**Computed values for crystals of space group I422 that contain copper: elastic constant C12, volume per atom and lattice parameter c**

The following table gives calculated values for 7 crystals of space group I422 that contain copper: the elastic constant C12, volume per atom and lattice parameter c, obtained with PET-OMAD-S in UPET.

```
crystal,C12 (GPa),volume per atom (Å³),c (Å)
Na4MgCu,13.3,27.60,5.301
In4CuAg,50.0,20.50,5.381
Al4CuAu,82.5,15.85,5.046
ZnAl4Cu,57.4,15.22,4.894
Al4CuRu,125.4,15.07,5.171
Al4CuIr,144.2,15.00,5.035
Al4CuRh,134.0,14.85,5.032
```

The lattice parameter c ranges from 4.894 Å for ZnAl4Cu to 5.381 Å for In4CuAg. As a tendency, a larger lattice parameter c goes with a larger volume per atom. A few crystals may depart from it. Not every pair follows the tendency. Al4CuIr has the larger lattice parameter c (5.035 Å, compared with 4.894 Å for ZnAl4Cu), yet its volume per atom is smaller (15.00 Å³, compared with 15.22 Å³).